# Surface energy and mean nearest-neighbour distance of films with (001) faces

Surface energy and mean nearest-neighbour distance, calculated with MACE-MPA-0 in MACE, for 15 films with (001) faces. Values are below.

```
crystal         crystal structure    film  surface energy (J/m²)  mean nearest-neighbour distance (Å)
CdO(001)                rock salt  16.5 Å                   0.51                               2.3805
LaNiSi2(001)                 Cmcm   8.2 Å                   1.22                               2.5146
NaSbO2(001)                  C2/c  10.9 Å                   0.39                               2.0716
BaNi2As2(001)                C2/m   7.9 Å                   0.57                               2.5035
Mg3Ru2(001)                P4_132   7.0 Å                   1.41                               2.6495
CoPtSi2(001)                 P2_1  14.4 Å                   1.23                               2.3528
AgCl(001)               rock salt  22.2 Å                   0.14                               2.7953
TiGe2(001)                   Fddd  10.9 Å                   1.42                               2.6294
Al4Ga(001)                   C2/m  18.2 Å                   0.98                               2.7982
CoB(001)                     Pnma   5.9 Å                   2.54                               1.9162
CoNi(001)                    Pmmn  12.8 Å                   3.20                               2.4326
MgSiO3(001)                  C2/m  22.2 Å                   1.38                               1.7105
MgAl(001)                    P2/m  22.7 Å                   0.58                               2.8930
Sr2ZrHfO6(001)             P2_1/c   8.8 Å                   1.18                               2.1273
NiSbS(001)                  P2_13  11.9 Å                   0.52                               2.3967
```

Mean nearest-neighbour distance and surface energy do not follow each other here in any clear way. MgAl(001) has the largest mean nearest-neighbour distance in the table, 2.8930 Å. MgSiO3(001) has the smallest, 1.7105 Å. Mean nearest-neighbour distance is almost equal for CoNi(001) and NiSbS(001), at 2.4326 Å and 2.3967 Å. But surface energy is 3.20 J/m² for CoNi(001) and 0.52 J/m² for NiSbS(001).